### Crystals of space group Fm-3m that contain oxygen, calculated band gaps

The band gaps given here for 10 crystals of space group Fm-3m that contain oxygen come from WC calculations in SIESTA. Structures had been relaxed with PBEsol before these calculations. Unlike the other columns, the mean atomic mass comes from the formula alone.

```
crystal    band gap (eV)  mean atomic mass (u)
BaSrHf2O6           3.57                    68
Sr2MgWO6            2.77                    48
Li2TaNbO6           1.85                    38
Na2TaNbO6           1.81                    42
ScTaSn2O6           1.79                    56
K2TaNbO6            1.69                    45
TaNbAg2O6           1.58                    59
Sr2NiWO6            1.00                    51
Sr2CrWO6            0.00                    51
BaSrNb2O6           0.00                    51
```

Series with one element going down a group: Li2TaNbO6 1.85 eV, Na2TaNbO6 1.81 eV, K2TaNbO6 1.69 eV. The band gap falls throughout. Knowing the band gap says little here about the mean atomic mass. Na2TaNbO6 and ScTaSn2O6 are close in band gap, at 1.81 eV and 1.79 eV, yet far apart in mean atomic mass, at 42 u and 56 u.

Band gaps from WC usually fall short of measured values.